Using GPAW and PBE+D3(BJ), we determined the density and volume per atom of 7 crystals of four elements. The table summarizes these results. The mean atomic mass in the table was obtained directly from the formula and not from the calculations.

| crystal | structure | density (g/cm³) | volume per atom (Å³) | mean atomic mass (u) |
|---|---|---|---|---|
| TiPtTe2Se2 | P3m1 | 7.9 | 22.948 | 109.3 |
| NbWMo2Se8 | P3m1 | 7.6 | 20.035 | 91.7 |
| ZrSn2Se3S3 | P3m1 | 5.2 | 23.429 | 73.5 |
| ZrHfBr4Cl4 | P2 | 4.1 | 29.965 | 73.1 |
| ZrPbS2F2 | P4mm | 6.6 | 16.881 | 66.8 |
| ZrTi2SeS5 | P3m1 | 4.0 | 19.668 | 47.4 |
| ScNbP2Cl2 | P-6m2 | 4.0 | 18.796 | 45.1 |

Grouping the crystals showed a mean density of 5.0 g/cm³ for the 4 that contain zirconium, against 6.5 g/cm³ for all others. The density tended to rise with the mean atomic mass.

The tendency did not hold for ZrSn2Se3S3 compared with ZrPbS2F2: with a higher mean atomic mass (73.5 u against 66.8 u), ZrSn2Se3S3 had a lower density, 5.2 g/cm³ against 6.6 g/cm³. The lower density of ZrSn2Se3S3 compared with ZrPbS2F2, despite its heavier atoms, followed from its larger volume per atom, 23.429 Å³ against 16.881 Å³. Density equals mean atomic mass over volume per atom, so the larger volume more than offset the heavier atoms.